Table of lattice parameter c, band gap and maximum zone-centre phonon frequency without LO shift for crystals of space group P3m1 that contain oxygen

The table lists lattice parameter c, band gap and maximum zone-centre phonon frequency without LO shift for 6 crystals of space group P3m1 that contain oxygen, calculated at the PBE level with CP2K.

| crystal | c (Å) | band gap (eV) | max. phonon at Γ, no LO shift (cm⁻¹) |
|---|---|---|---|
| Ga2CO | 5.3362 | 0.000 | 639.54 |
| ZnGeO2 | 6.6531 | 0.663 | 493.79 |
| Ba2TeO | 8.4730 | 1.250 | 306.18 |
| LiYSeO | 5.6244 | 1.450 | 484.82 |
| YInO3 | 5.9942 | 1.750 | 484.08 |
| LiYSO | 5.3844 | 2.191 | 491.54 |

The maximum zone-centre phonon frequency without LO shift of Ga2CO, 639.54 cm⁻¹, is the highest maximum zone-centre phonon frequency without LO shift listed, while that of Ba2TeO, 306.18 cm⁻¹, is the lowest maximum zone-centre phonon frequency without LO shift. A higher maximum zone-centre phonon frequency without LO shift generally goes with a smaller lattice parameter c across these crystals. Compare ZnGeO2 with LiYSeO: the maximum zone-centre phonon frequency without LO shift is 493.79 cm⁻¹ against 484.82 cm⁻¹, while the lattice parameter c is 6.6531 Å against 5.6244 Å, so the lattice parameter c of ZnGeO2 is larger despite its higher maximum zone-centre phonon frequency without LO shift.